### Volume per atom and density of crystals of three elements

I calculated the volume per atom and density of 7 crystals of three elements with PBE in VASP 6.6.1, and the table below lists the results. The mean atomic mass is fixed by the formula, so it is not part of the calculated results.

| crystal | structure | mean atomic mass (u) | volume per atom (Å³) | density (g/cm³) |
|---|---|---|---|---|
| Si2BiTe5 | P3m1 | 113 | 29.4 | 6.37 |
| NbGaSe3 | P6/mmm | 80 | 28.6 | 4.63 |
| Zn2CdSe3 | I4/mmm | 80 | 25.9 | 5.14 |
| In2GeS2 | I4/mmm | 73 | 24.0 | 5.07 |
| PdPt3Se8 | P-1 | 110 | 24.0 | 7.63 |
| LuYO | P-3m1 | 93 | 23.1 | 6.71 |
| CrNCl | P-6m2 | 34 | 14.0 | 4.01 |

- I see a tendency for the density to be higher where the mean atomic mass is higher.
- I note Si2BiTe5 as an exception. Against PdPt3Se8, it has the higher mean atomic mass (113 u against 110 u), while its density is lower (6.37 g/cm³ against 7.63 g/cm³).
- The lower density of Si2BiTe5 comes from the space its atoms take. The volume per atom is 29.4 Å³ for Si2BiTe5 and 24.0 Å³ for PdPt3Se8, which more than offsets the heavier atoms of Si2BiTe5.

PBE usually gives volumes slightly larger than measured, so these densities are likely a bit too low.